### Debye temperature, Young's modulus and minimum optical phonon frequency for a set of crystals of three elements

We calculated Debye temperature, Young's modulus and minimum optical phonon frequency for 10 crystals of three elements. The method was PET-OMAD-S+D3(BJ), and the program was UPET 0.3.1.

| crystal | elastic Debye temperature (K) | Young's modulus (GPa) | min. optical phonon at Γ (cm⁻¹) |
|---|---|---|---|
| Zr3Si3N8 (C2) | 553.66 | 180.3 | 114.80 |
| Ti3Si3N8 (P-6) | 550.07 | 130.5 | 111.56 |
| YSc6N7 (R-3m) | 862.50 | 391.9 | 96.26 |
| Sc5In3N8 (P3m1) | 495.43 | 173.4 | 73.73 |
| Al4SbAs3 (R3m) | 330.31 | 83.8 | 44.49 |
| MgZn5Se6 (Pmm2) | 259.96 | 65.5 | 40.19 |
| Ga4InSb5 (I-4m2) | 220.48 | 62.2 | 33.64 |
| Cd6SeS5 (P-4m2) | 195.98 | 41.0 | 30.39 |
| Zn3TeSe2 (P6_3mc) | 246.30 | 67.1 | 25.61 |
| In5BiSb4 (R3m) | 181.76 | 50.5 | 22.45 |

As a tendency, a higher Debye temperature goes with a higher minimum optical phonon frequency. The tendency does not hold for YSc6N7 and Zr3Si3N8. YSc6N7 has a higher Debye temperature (862.50 K vs. 553.66 K). Its minimum optical phonon frequency is nonetheless lower (96.26 cm⁻¹ vs. 114.80 cm⁻¹).